A table of ionisation energy, electron affinity and minimum direct gap for sheets that contain molybdenum

For 6 sheets that contain molybdenum, we calculated the ionisation energy, electron affinity and minimum direct gap using HSE06@PBE as implemented in GPAW, and the results are collected here. The crystal structures were relaxed beforehand with rVV10.

| crystal | form | ionisation energy (eV) | electron affinity (eV) | minimum direct gap (eV) |
|---|---|---|---|---|
| W2MoS6 | single layer | 5.99 | 3.7 | 2.3 |
| MoS2 | 2 layers | 5.69 | 3.9 | 2.2 |
| WMoSe4 | single layer | 5.33 | 3.4 | 1.9 |
| MoSe2 | 3 layers | 5.19 | 3.7 | 1.9 |
| WMoTe4 | single layer | 4.87 | 3.4 | 1.5 |
| MoTe2 | 3 layers | 4.85 | 3.6 | 1.5 |

As a general tendency, the minimum direct gap is larger in crystals whose ionisation energy is higher.